The following table contains 15 films that contain aluminium. For each, the density of states near the Fermi level and work function were computed with PBEsol in VASP. All calculations were performed on structures that had been relaxed beforehand with PBE.

| crystal | crystal structure | film | DOS within 0.2 eV of the Fermi level (states/eV per atom) | work function (eV) |
|---|---|---|---|---|
| VAl3(100) | I4/mmm | 9.4 Å | 0.643 | 4.47 |
| LaAl3Au(100) | I4mm | 4.4 Å | 0.612 | 4.17 |
| Al3Ir(11-20) | P6_3/mmc | 8.6 Å | 0.293 | 4.60 |
| MnAl2Cu(110) | P4/mmm | 6.0 Å | 0.527 | 4.65 |
| AlCo(110) | CsCl type | 8.1 Å | 0.757 | 4.93 |
| TiAl2(010) | Cmmm | 12.2 Å | 0.485 | 4.30 |
| ScAlRu2(110) | – | 9 Å, Al at the surface | 1.051 | 4.67 |
| LiAl2Ni(110) | Heusler | 8.3 Å | 0.390 | 3.68 |
| Al4Ni3(001) | C2/m | 4.6 Å | 0.650 | 4.50 |
| ScZnAlPd(110) | F-43m | 4.5 Å | 0.627 | 3.95 |
| TiAl(110) | – | 8 Å, Al at the surface | 1.116 | 4.11 |
| NbAl2Ni(100) | I-4m2 | 5.7 Å | 0.760 | 4.27 |
| VAl(110) | P4/mmm | 11.3 Å | 0.721 | 4.34 |
| TaAl12(001) | Im-3 | 3.8 Å | 0.727 | 4.29 |
| GaAlSb2(010) | Cm | 5.5 Å | 0.271 | 4.52 |

Of the crystals in the table, TiAl(110) has the highest density of states near the Fermi level at 1.116 states/eV per atom, and GaAlSb2(010) the lowest at 0.271 states/eV per atom. The density of states near the Fermi level and the work function do not appear to be related in any systematic way here.